We calculated the density of states near the Fermi level and formation energy of 12 crystals that contain platinum with r2SCAN in the unnamed code, and the results are listed below.

```
crystal     structure  DOS within 0.2 eV of the Fermi level (states/eV per atom)  formation energy (eV/atom)
Fe2Co3Pt3        Fmmm                                                        0.5                     -0.2180
Al2Pt          I4/mcm                                                        0.3                     -0.7144
AlNiAgPt        F-43m                                                        0.5                     -0.3203
Al3Pt        P6_3/mmc                                                        0.4                     -0.5222
PtIrSi2        Pmn2_1                                                        0.1                     -0.7723
NiPtIr2Si4         Pm                                                        0.2                     -0.6866
NiPtGe           Pmmn                                                        0.5                     -0.2482
Mn6NiPtN2      P4/mmm                                                        1.2                      0.1055
AgPtMo6          Pm-3                                                        0.9                      0.1566
Sc4GaPt3         R-3m                                                        0.5                     -1.1698
CuPt7           Fm-3m                                                        1.2                     -0.0876
Ni2Pt2SiGe       P4mm                                                        0.1                     -0.5133
```

The formation energy ranges from -1.1698 eV/atom for Sc4GaPt3 up to 0.1566 eV/atom for AgPtMo6. As a rule of thumb, the formation energy tends to be higher where the density of states near the Fermi level is higher. There are exceptions. Not all crystals follow this pattern. The density of states near the Fermi level is higher for Sc4GaPt3 (0.5 states/eV per atom) than for Ni2Pt2SiGe (0.1 states/eV per atom), whereas the formation energy of Sc4GaPt3 (-1.1698 eV/atom) is lower than that of Ni2Pt2SiGe (-0.5133 eV/atom).

Keep in mind that these calculations say nothing about whether every crystal here can be made, and some are known only on paper.